The values of minimum direct gaps shown here for 6 crystals of space group C2/c were obtained from calculations with RPBE, run in Quantum ESPRESSO. The geometries of the crystals come from an earlier relaxation with PBE. The mean atomic mass is not a result of the calculations, but follows directly from the chemical formula.

```json
[
  {"crystal": "MgSiO3", "minimum direct gap (eV)": 4.986, "mean atomic mass (u)": 20.1},
  {"crystal": "Mg3Al2N4", "minimum direct gap (eV)": 2.776, "mean atomic mass (u)": 20.3},
  {"crystal": "Mg3Sc2N4", "minimum direct gap (eV)": 1.908, "mean atomic mass (u)": 24.3},
  {"crystal": "Li2ZrO3", "minimum direct gap (eV)": 4.000, "mean atomic mass (u)": 25.5},
  {"crystal": "Mg3Ga2N4", "minimum direct gap (eV)": 1.508, "mean atomic mass (u)": 29.8},
  {"crystal": "Mg3In2N4", "minimum direct gap (eV)": 0.259, "mean atomic mass (u)": 39.8}
]
```

As a rule, though not without exceptions, the mean atomic mass is lower for crystals whose minimum direct gap is larger. The comparison of Li2ZrO3 with Mg3Al2N4 runs against the tendency: the minimum direct gap of Li2ZrO3 is larger (4.000 eV against 2.776 eV), whereas its mean atomic mass is higher (25.5 u against 20.3 u). The series Mg3Al2N4 2.776 eV, Mg3Ga2N4 1.508 eV, Mg3In2N4 0.259 eV differs in a single element, taken from successive rows of one group, and its minimum direct gap drops with every step.